# Exercise on films that contain rubidium: band gap and ionisation energy

Using GPAW at the PBE level, we computed the band gap and ionisation energy of 9 films that contain rubidium. The table collects these results.

| crystal | crystal structure | film | band gap (eV) | ionisation energy (eV) |
|---|---|---|---|---|
| Rb2O(11-20) | R-3m | 10.7 Å | 0.34 | 2.22 |
| RbH(001) | rock salt | 15.1 Å | 2.91 | 3.44 |
| Rb3B3H8Cl4(001) | – | 10 Å, Cl at the surface | 1.31 | 3.81 |
| Rb2KScH6(110) | Fm-3m | 6.5 Å | 3.02 | 4.41 |
| CsRbI2(11-20) | R-3m | 10.8 Å | 3.43 | 5.22 |
| Rb2K3Cl5(110) | – | 11 Å, Rb at the surface | 4.25 | 5.53 |
| RbKCl2(110) | – | 9 Å, Rb at the surface | 4.28 | 5.61 |
| RbKIBr(110) | P4/mmm | 14.1 Å | 4.00 | 5.78 |
| RbKY2F8(11-20) | – | 8 Å, Rb at the surface | 6.38 | 7.53 |

In most cases, the crystal with the larger band gap also has the higher ionisation energy. A counterexample is found in RbH(001) and Rb3B3H8Cl4(001): 2.91 eV against 1.31 eV in band gap, so RbH(001) has the larger band gap, but 3.44 eV against 3.81 eV in ionisation energy, so its ionisation energy is lower. The band gap ranges from 0.34 eV for Rb2O(11-20) to 6.38 eV for RbKY2F8(11-20).